The formation energy, density, mean nearest-neighbour distance and density of states near the Fermi level of 16 crystals of space group R-3m were calculated with PBEsol in VASP and are gathered in the table that follows.

| crystal | formation energy (eV/atom) | density (g/cm³) | mean nearest-neighbour distance (Å) | DOS within 0.2 eV of the Fermi level (states/eV per atom) |
|---|---|---|---|---|
| CeZr | 0.1445 | 8.04 | 3.2025 | 2.33 |
| Y4Te2Se | -1.2798 | 5.89 | 2.9598 | 0.90 |
| Lu2BiP | -1.1357 | 10.16 | 2.8229 | 0.33 |
| Li4GaIn2As | -0.3324 | 4.88 | 2.7233 | 0.29 |
| Hg4SnS5 | -0.1663 | 8.58 | 2.7055 | 0.25 |
| Ag5Ge2 | 0.1273 | 9.12 | 2.6583 | 0.32 |
| Al2Cu3Ag3 | -0.0764 | 8.33 | 2.5754 | 0.27 |
| BaCu4As2 | -0.3591 | 7.39 | 2.5525 | 0.28 |
| CoNiRu2Ge4 | -0.1039 | 9.71 | 2.5444 | 0.78 |
| Al2Cu3 | -0.0200 | 6.21 | 2.5256 | 0.29 |
| BePbS2 | -0.4327 | 6.44 | 2.5181 | 0.09 |
| CoNiGe4 | -0.2337 | 7.64 | 2.4166 | 0.34 |
| NiPdSi4 | -0.3454 | 5.30 | 2.3646 | 0.34 |
| NiCu5 | 0.4664 | 7.82 | 2.3369 | 0.49 |
| FeNiSi4 | -0.4809 | 4.93 | 2.2962 | 0.41 |
| TiTaNb2N4 | -1.3722 | 9.56 | 2.1532 | 0.42 |

Whatever the density of states near the Fermi level, the density varies without any evident dependence on it in this set. The highest density of states near the Fermi level in the set belongs to CeZr (2.33 states/eV per atom), and the lowest belongs to BePbS2 (0.09 states/eV per atom).